**Calculated minimum optical phonon frequency, transverse speed of sound and Poisson's ratio of crystals that contain oxygen**

In the table that follows, each of 11 crystals that contain oxygen is listed with its minimum optical phonon frequency, transverse speed of sound and Poisson's ratio, as calculated in SevenNet with SevenNet-0.

\begin{tabular}{lrrrr}
\hline
crystal & structure & min. optical phonon at Γ (cm⁻¹) & transverse speed of sound (km/s) & Poisson's ratio \\
\hline
HfSnO3 & cubic perovskite & -192 & 3.0 & 0.3090 \\
LiBiO3 & R-3c & -166 & 2.7 & 0.2776 \\
BaSrPb2O6 & Cmmm & -74 & 2.6 & 0.2866 \\
Mg5Sn2O7 & C2/m & -73 & 3.0 & 0.2473 \\
LuTaO4 & Cmmm & -30 & 3.0 & 0.3049 \\
HfTi2Pb3O9 & Cmm2 & 41 & 2.2 & 0.2744 \\
Ba2TiPbO6 & P4mm & 61 & 3.0 & 0.2415 \\
Ba3ZrNb2O9 & Cmmm & 71 & 3.4 & 0.2947 \\
LiMn2InO4 & Pmm2 & 73 & 3.1 & 0.3094 \\
Zr3NbO8 & R-3m & 92 & 3.8 & 0.3221 \\
Sc2ZnO4 & spinel & 113 & 3.8 & 0.3119 \\
\hline
\end{tabular}

The minimum optical phonon frequency ranges from −192 cm⁻¹ for HfSnO3 up to 113 cm⁻¹ for Sc2ZnO4. The transverse speed of sound and the minimum optical phonon frequency tend to rise together: where the transverse speed of sound is higher, the minimum optical phonon frequency is usually higher too. One exception is HfSnO3 compared with HfTi2Pb3O9. Its transverse speed of sound of 3.0 km/s exceeds the 2.2 km/s of HfTi2Pb3O9, while its minimum optical phonon frequency of −192 cm⁻¹ is lower than the 41 cm⁻¹ of HfTi2Pb3O9. The table reports phonon frequencies, and the negative ones deserve a word of explanation. By convention they mark imaginary frequencies, which show that the structure would not remain stable in this form.